# Values of elastic constant C13, Poisson's ratio and formation energy in a set of crystals of space group P-6m2

All entries in the table come from SevenNet-l3i5 calculations in SevenNet 0.13.0 and give the elastic constant C13, Poisson's ratio and formation energy of 13 crystals of space group P-6m2.

```
crystal    C13 (GPa)  Poisson's ratio  formation energy (eV/atom)
Sc2AlGaO6        137           0.3006                       -2.97
TiNb2CN2         123           0.3051                       -0.86
HfVN2            186           0.3115                       -1.31
Al2TlCuO4         38           0.3230                       -2.01
Fe3Co4Ni         109           0.3350                       -0.07
Y4Sb2S3           38           0.3675                       -1.47
TaVN2            248           0.3730                       -0.97
TiNbCo6          163           0.3830                       -0.23
FeCo2Ni          325           0.3862                        0.05
Co3Cu5            88           0.3942                        0.33
Fe2SbP           127           0.3970                       -0.11
RbIn6Ag4          34           0.4097                       -0.09
Ni4GeSn           94           0.4552                       -0.20
```

In most cases, the higher the formation energy, the higher the Poisson's ratio. FeCo2Ni runs against this trend: its formation energy is higher than that of Ni4GeSn (0.05 eV/atom against -0.20 eV/atom), yet its Poisson's ratio is lower (0.3862 against 0.4552). The comparison of TiNb2CN2 with Y4Sb2S3 also runs against the tendency. TiNb2CN2 has a higher formation energy, -0.86 eV/atom compared with -1.47 eV/atom, while its Poisson's ratio, 0.3051, is lower than that of Y4Sb2S3, 0.3675.